**Computed change in volume per atom, distance to the site's neighbours and density of states near the Fermi level for a set of point defects in crystals that contain titanium**

Calculations with r2SCAN in VASP supply the change in volume per atom, distance to the site's neighbours and density of states near the Fermi level of the 14 point defects in crystals that contain titanium shown below.

```
crystal     crystal structure                      defect  change in volume (%)  mean distance to neighbours (Å)  DOS within 0.4 eV of the Fermi level (states/eV per atom)
Ti2GaAs3                P-6m2  Ge-doped, cell of 24 atoms                 -5.49                             2.55                                                        0.5
ZrTiSi4                  F222                       25% W                 -1.08                             2.74                                                        0.3
Zr2TiPtSi4                 Pm                      25% Nb                 -0.99                             3.02                                                        0.5
Ti4AlGeC2               P-6m2  Si-doped, cell of 32 atoms                 -0.39                             2.89                                                        0.4
Ti3Sn                P6_3/mmc  Cd-doped, cell of 24 atoms                 -0.08                             2.94                                                        1.1
Ti2N                 P4_2/mnm   O-doped, cell of 24 atoms                 -0.08                             2.09                                                        0.5
TiRu                CsCl type   W-doped, cell of 32 atoms                  0.09                             2.65                                                        0.3
TiMoP2                   Imm2  Cl-doped, cell of 36 atoms                  0.38                             2.54                                                        0.3
Ti3NbN4                  Cmmm                     12.5% C                  0.77                             2.12                                                        0.4
ZrHfTi4N6                C2/m                     16.7% C                  1.24                             2.19                                                        0.4
Zr4Ti4N5                P-4m2                       20% C                  1.33                             2.22                                                        0.5
Ti2CN                    R-3m                       25% W                  1.36                             2.17                                                        0.3
TiNbO4                   Pmma  Zr-doped, cell of 24 atoms                  3.04                             2.03                                                        0.6
Ti2NbCN2                 Imm2                       10% P                  3.92                             2.36                                                        0.4
```

Taken as a whole, the table shows a smaller distance to the site's neighbours for crystals whose change in volume per atom is larger. Compare Ti2NbCN2 with 10% P and O-doped Ti2N: the change in volume per atom is larger for Ti2NbCN2 with 10% P (3.92 % against -0.08 %), whereas the distance to the site's neighbours of Ti2NbCN2 with 10% P is larger (2.36 Å against 2.09 Å). This does not follow the tendency. The distance to the site's neighbours ranges from 2.03 Å for Zr-doped TiNbO4 to 3.02 Å for Zr2TiPtSi4 with 25% Nb. Averaged over the 6 crystals that contain nitrogen, the distance to the site's neighbours amounts to 2.19 Å. For the others, the average is 2.67 Å.